**Ionisation energy, electron affinity, surface energy and mean nearest-neighbour distance of films that contain aluminium**

Here we look at 12 films that contain aluminium. For each one, the ionisation energy, electron affinity, surface energy and mean nearest-neighbour distance were computed with PBEsol, using VASP, and the results are collected in the table.

```
crystal            crystal structure    film  ionisation energy (eV)  electron affinity (eV)  surface energy (J/m²)  mean nearest-neighbour distance (Å)
AlGaO3(11-20)                    R3m   6.2 Å                     6.8                     4.5                  1.504                                1.828
ScAl3N4(010)                      Cm   4.8 Å                     4.9                     2.9                  2.006                                1.854
Al2SbP(11-20)                   P3m1   4.1 Å                     5.5                     3.9                  0.540                                2.385
AlAuO2(11-20)                   R-3m   4.3 Å                     4.8                     4.0                  1.501                                1.872
Al2CdSnSb4(010)                   Cm   9.0 Å                     4.7                     4.4                  0.501                                2.696
Al2InAsP2(100)                  Imm2   6.0 Å                     5.4                     5.0                  0.860                                2.394
Al2InAs3(100)                  I-4m2   4.1 Å                     5.3                     3.8                  0.597                                2.438
Al2Ga3Sb4P(100)                 Imm2   4.2 Å                     4.8                     4.3                  0.528                                2.528
Sc2Al3InN6(10-10)               P31m  14.8 Å                     4.3                     2.2                  1.440                                1.923
AlBiO3(11-20)                    R3c   8.0 Å                     5.8                     3.6                  1.307                                1.929
AlInAs2(11-20)                  P3m1  10.4 Å                     5.2                     4.0                  0.553                                2.491
AlGaInN3(001)                   P2_1   4.9 Å                     5.9                     4.6                  2.072                                1.869
```

In this table, surface energy and mean nearest-neighbour distance tend to pull against each other, with a higher surface energy in most cases pairing with a smaller mean nearest-neighbour distance. The trend breaks for Al2InAs3(100) and Al2SbP(11-20): Al2InAs3(100) has a higher surface energy (0.597 J/m², against 0.540 J/m² for Al2SbP(11-20)), but the mean nearest-neighbour distance of Al2InAs3(100) is larger, at 2.438 Å against 2.385 Å.